## Maximum atomic spin moment and maximum gap near the Fermi level in point defects in crystals that contain sulfur from calculations

This table lists the maximum atomic spin moment and maximum gap near the Fermi level of 11 point defects in crystals that contain sulfur. The values were calculated with r2SCAN+rVV10 in VASP.

<table>
<tr><th>crystal</th><th>crystal structure</th><th>defect</th><th>max. spin moment of an atom (μB)</th><th>max. gap near the Fermi level (eV)</th></tr>
<tr><td>MnC2S2N2</td><td>P-1</td><td>N-on-C antisite, cell of 28 atoms</td><td>4.4</td><td>1.08</td></tr>
<tr><td>CrPS4</td><td>C2/m</td><td>P-on-Cr antisite, cell of 36 atoms</td><td>3.0</td><td>1.02</td></tr>
<tr><td>NiPS3</td><td>C2/m</td><td>Ni-on-S antisite (site 2 of 2), cell of 30 atoms</td><td>1.4</td><td>0.95</td></tr>
<tr><td>ZrS2</td><td>CdI2 type</td><td>Ge-doped, cell of 27 atoms</td><td>0.6</td><td>0.48</td></tr>
<tr><td>HfS2</td><td>CdI2 type</td><td>Ir-doped, cell of 27 atoms</td><td>0.4</td><td>1.34</td></tr>
<tr><td>Sb2S3</td><td>Pnma</td><td>Pd-doped, cell of 40 atoms</td><td>0.3</td><td>0.66</td></tr>
<tr><td>SnS2</td><td>CdI2 type</td><td>Cu-doped, cell of 27 atoms</td><td>0.3</td><td>0.80</td></tr>
<tr><td>SnPS3</td><td>Pc</td><td>25% Al</td><td>0.3</td><td>0.95</td></tr>
<tr><td>PdGeS3</td><td>C2/m</td><td>Bi-doped, cell of 30 atoms</td><td>0.2</td><td>0.44</td></tr>
<tr><td>HgPbS2</td><td>R3m</td><td>Au-doped, cell of 28 atoms</td><td>0.2</td><td>0.72</td></tr>
<tr><td>Ge4Se3S</td><td>Pm</td><td>Al-doped, cell of 32 atoms</td><td>0.2</td><td>0.47</td></tr>
</table>

In most cases, a larger maximum gap near the Fermi level goes with a larger maximum atomic spin moment. Comparing Cu-doped SnS2 and Ge-doped ZrS2 shows an exception. The maximum gap near the Fermi level is larger for Cu-doped SnS2 (0.80 eV) than for Ge-doped ZrS2 (0.48 eV). The maximum atomic spin moment, however, is smaller for Cu-doped SnS2 (0.3 μB) than for Ge-doped ZrS2 (0.6 μB).